## Computed mean nearest-neighbour distance, Fermi velocity and density of states near the Fermi level for a set of crystals that contain platinum

Listed below are the mean nearest-neighbour distance, Fermi velocity and density of states near the Fermi level of 6 crystals that contain platinum, each computed at the rev-vdW-DF2 level with VASP 6.6.1.

\begin{tabular}{lrrr}
\hline
crystal & mean nearest-neighbour distance (Å) & mean Fermi velocity (×10⁵ m/s) & DOS within 0.2 eV of the Fermi level (states/eV per atom) \\
\hline
AlPt (CsCl type) & 2.67 & 10.1 & 0.332 \\
Cu2AgPt (I4/mmm) & 2.65 & 8.7 & 0.275 \\
NiPtS2 (R3m) & 2.25 & 4.8 & 0.589 \\
Hg2Pt (P4/mmm) & 2.82 & 8.9 & 0.347 \\
ZnGaAgPt (F-43m) & 2.73 & 9.6 & 0.346 \\
PdPtTe2 (R3m) & 2.62 & 7.5 & 0.505 \\
\hline
\end{tabular}

In most cases, a larger mean nearest-neighbour distance was accompanied by a higher Fermi velocity. The trend was broken by Hg2Pt and AlPt: although the mean nearest-neighbour distance was larger for Hg2Pt (2.82 Å) than for AlPt (2.67 Å), the Fermi velocity of Hg2Pt was lower, at 8.9 ×10⁵ m/s against 10.1 ×10⁵ m/s.